For 14 crystals of three elements, MACE calculations at the MACE-MPA-0 level give the minimum optical phonon frequency, maximum zone-centre phonon frequency without LO shift, bulk modulus and Young's modulus shown below.

```
crystal       structure  min. optical phonon at Γ (cm⁻¹)  max. phonon at Γ, no LO shift (cm⁻¹)  bulk modulus (GPa)  Young's modulus (GPa)
AuPd2Sn           P-6m2                             63.4                                179.17                  83                     46
YZnPt              I4mm                             82.2                                199.50                  92                     53
Mn4C3O             R-3m                             60.4                                498.98                  96                    155
Nb6ZnSn            Pm-3                             53.1                                119.24                 114                    143
GeC2O6               C2                            154.1                               1063.19                 118                    181
Mg3CuO4              Cm                             82.2                                555.61                 129                     97
ScTaFe             Fmmm                             82.9                                226.21                 130                     99
Ti3TaSi4           Pmmm                             34.9                                378.04                 148                    153
ZrPtGe     half-Heusler                            171.2                                204.85                 164                    150
Ir2Si2Ge         I4/mmm                           −121.0                                468.51                 166                    135
Sc2InN3           P-3m1                            100.4                                574.63                 175                    269
Co5Ir3Si8            Cm                             55.5                                411.72                 178                    207
ZrV3O8             C2/m                           −151.5                                773.41                 212                    240
Zr2CN            P4/mmm                            176.2                                423.16                 256                    437
```

As Young's modulus rises, bulk modulus mostly rises too. GeC2O6 and Ir2Si2Ge break the pattern. The Young's modulus of GeC2O6 is higher (181 GPa against 135 GPa), but its bulk modulus is lower (118 GPa against 166 GPa).

Imaginary frequencies are listed as negative values. Where one appears, the structure is not stable in this form.